### Data: formation energies of crystals of four elements

The following 11 crystals of four elements are listed with their formation energies, as calculated in GPAW with r2SCAN+D3(BJ). Mean atomic mass: from the formula, not from the calculations. Synthesizability is not addressed here. Some of the crystals are known only on paper.

| crystal | mean atomic mass (u) | formation energy (eV/atom) |
|---|---|---|
| K2CdBr2F2 (P4/mmm) | 55.49 | -2.2762 |
| Na4SrTe2F2 (P4/mmm) | 52.53 | -1.7997 |
| Hf2TeSeS2 (P-1) | 104.61 | -1.5837 |
| Zr2HfTaSe8 (C2/m) | 97.80 | -1.3860 |
| TiW3SeS7 (P3m1) | 75.23 | -1.0551 |
| NbWSe2S2 (P-6m2) | 83.13 | -0.9667 |
| Bi2Sb4Te3Se6 (C2/m) | 117.44 | -0.2434 |
| ReSnSe2S2 (P3m1) | 87.83 | -0.1830 |
| Ga4Au4Se7S (P3m1) | 103.23 | -0.1454 |
| InB5P2N4 (Amm2) | 23.90 | 0.0882 |
| ZnAu2SiH8 (P3m1) | 41.29 | 0.4412 |

Of the crystals listed, ZnAu2SiH8 has the highest formation energy and K2CdBr2F2 the lowest. The data show no clear dependence of formation energy on mean atomic mass. Similar mean atomic mass, different formation energy: Hf2TeSeS2 (104.61 u, -1.5837 eV/atom) and Ga4Au4Se7S (103.23 u, -0.1454 eV/atom).